For 14 crystals that contain aluminium we computed the effective hole mass, minimum direct gap and Young's modulus with PBE in SIESTA, and the results are collected in the table.

\begin{tabular}{lrrrr}
\hline
crystal & structure & hole mass (mₑ) & minimum direct gap (eV) & Young's modulus (GPa) \\
\hline
AlIn2AsP2 & I-4m2 & 0.15 & 0.8 & 83.7 \\
Ba2NbAlO6 & Fm-3m & 1.18 & 2.9 & 247.6 \\
NbAlO4 & I4\_1/a & 1.05 & 2.9 & 120.1 \\
YScAlN3 & P3m1 & 0.42 & 1.5 & 292.4 \\
Al3AsP2 & P3m1 & 0.31 & 2.4 & 112.0 \\
Sc2Al2InN5 & R-3m & 0.64 & 2.4 & 311.9 \\
Al6P5N & P31m & 0.43 & 1.6 & 127.2 \\
Al2GaSb3 & I-4m2 & 0.10 & 0.6 & 73.2 \\
Ba2TaAlO6 & Fm-3m & 1.17 & 3.5 & 249.3 \\
Al4As3P & I-42m & 0.25 & 1.6 & 104.3 \\
AlInP2 & P-4m2 & 0.25 & 1.7 & 96.0 \\
Al3Sb2As & P3m1 & 0.17 & 0.4 & 80.6 \\
YAlO3 & cubic perovskite & 0.75 & 3.4 & 347.3 \\
AlIn2AsP2 & P3m1 & 0.13 & 0.5 & 84.6 \\
\hline
\end{tabular}

If you compare two crystals from the table, the one with the larger effective hole mass usually also has the higher Young's modulus. An example that breaks the trend is NbAlO4, which has a larger effective hole mass than YScAlN3 (1.05 mₑ and 0.42 mₑ) but a Young's modulus that is lower (120.1 GPa and 292.4 GPa). Another exception appears when Ba2NbAlO6 is compared with Sc2Al2InN5. Although Ba2NbAlO6 has the larger effective hole mass of the two (1.18 mₑ versus 0.64 mₑ), its Young's modulus of 247.6 GPa is lower than the value of 311.9 GPa found for Sc2Al2InN5. The Young's modulus spans the range from 73.2 GPa for Al2GaSb3 to 347.3 GPa for YAlO3. If we split the table into the 5 crystals that contain arsenic and the rest, the mean Young's modulus comes out at 93.0 GPa and 207.2 GPa respectively. These results do not establish that all of the crystals can be made. Some of them have so far existed only on paper.